Calculated electron affinity, band gap, ionisation energy and maximum atomic spin moment of sheets that contain chlorine

For 7 sheets that contain chlorine, the table shows the electron affinity, band gap, ionisation energy and maximum atomic spin moment. These were obtained from rVV10 calculations in VASP 6.6.1.

| crystal | form | electron affinity (eV) | band gap (eV) | ionisation energy (eV) | max. spin moment of an atom (μB) |
|---|---|---|---|---|---|
| MnZnCl4 | 2 layers | 4.75 | 1.7 | 6.418 | 4.4 |
| MnNiBr2Cl2 | 2 layers | 5.75 | 0.2 | 5.924 | 4.4 |
| FeCl3 | 3 layers | 6.96 | 0.3 | 7.273 | 3.8 |
| MnCl3 | single layer | 6.18 | 0.6 | 6.758 | 3.6 |
| CoCl2 | 4 layers | 6.13 | 0.5 | 6.613 | 2.5 |
| CdNiCl4 | single layer | 5.81 | 1.4 | 7.204 | 1.5 |
| TiGaCl6 | 2 layers | 5.36 | 0.3 | 5.667 | 0.7 |

The electron affinity and the ionisation energy tend to rise together. Where the electron affinity is larger, the ionisation energy is mostly higher too. MnNiBr2Cl2 does not fit the pattern when set beside MnZnCl4. Its electron affinity is larger (5.75 eV against 4.75 eV). Its ionisation energy is lower (5.924 eV against 6.418 eV). MnNiBr2Cl2 and CdNiCl4 have nearly the same electron affinity, 5.75 eV and 5.81 eV. Their ionisation energy differs clearly, 5.924 eV against 7.204 eV. Of all crystals in the table, FeCl3 has the highest ionisation energy, at 7.273 eV. The lowest ionisation energy belongs to TiGaCl6, at 5.667 eV.